The values in the table were not taken from experiment but calculated with PBE+D3(BJ) in VASP: they gave the layer spacing, interlayer binding energy and mean nearest-neighbour distance of 7 sheets that contain cadmium.

| crystal | form | layer spacing (Å) | binding energy of the two layers (J/m²) | mean nearest-neighbour distance (Å) |
|---|---|---|---|---|
| Sc2CdSe4 | turned 180°, Se over Sc | 12.9550 | 0.304 | 2.5542 |
| Cd2AsI | parallel, I over a hollow | 7.2632 | 0.284 | 2.6890 |
| Cd2AsBr | turned 180°, Cd over Br | 7.1256 | 0.270 | 2.6462 |
| CdI2 | parallel, I over a deeper I | 6.8624 | 0.214 | 3.0029 |
| Cd2PCl | parallel, Cd over a hollow | 7.2320 | 0.188 | 2.5465 |
| CdCl2 | turned 180°, Cl over Cl | 6.5468 | 0.120 | 2.6568 |
| CdF2 | turned 180°, F over F | 5.0652 | 0.102 | 2.2794 |

As a rule, though not without exceptions, the crystals with the higher interlayer binding energy were also those with the larger layer spacing. For Cd2AsBr compared with Cd2PCl, the tendency was reversed. The interlayer binding energy was 0.270 J/m² against 0.188 J/m², while the layer spacing was 7.1256 Å against 7.2320 Å, so Cd2AsBr had the higher interlayer binding energy and still the smaller layer spacing.